Work function and mean nearest-neighbour distance of films with (001) faces

We begin with a table of 13 films with (001) faces and their work function and mean nearest-neighbour distance. The values come from calculations with PBEsol, carried out in GPAW 26.7.0.

```
crystal	crystal structure	film	work function (eV)	mean nearest-neighbour distance (Å)
SrCaBi4(001)	–	9 Å, Sr at the surface	3.20	3.134
In(001)	–	11 Å, In at the surface	4.11	3.308
Li2Ag3Au(001)	–	14 Å, Au at the surface	4.13	2.774
AlAu(001)	Pnma	6.3 Å	4.23	2.557
ReTe2(001)	–	13 Å, Te at the surface	4.62	2.622
Cu3Au2(001)	C2/m	11.1 Å	4.78	2.547
PdSeS(001)	P2_1/c	11.4 Å	5.06	2.272
PtMo(001)	Pmma	4.9 Å	5.19	2.692
RhRu2(001)	Cmcm	10.7 Å	5.24	2.595
V4GaS8(001)	F-43m	14.4 Å	5.27	2.280
Ni3B2C(001)	–	9 Å, C at the surface	5.33	1.879
Mg3Cu2O5(001)	–	10 Å, Cu at the surface	5.41	2.106
ScB12(001)	Fm-3m	11.1 Å	5.45	1.741
```

There is a tendency in the table for the mean nearest-neighbour distance to be smaller where the work function is larger. PtMo(001) and AlAu(001) are one example that goes against this tendency. PtMo(001) has the larger work function (5.19 eV against 4.23 eV), but its mean nearest-neighbour distance is larger: 2.692 Å against 2.557 Å. A similar work function does not mean a similar mean nearest-neighbour distance. RhRu2(001) (5.24 eV) and Ni3B2C(001) (5.33 eV) show this, with mean nearest-neighbour distances of 2.595 Å and 1.879 Å.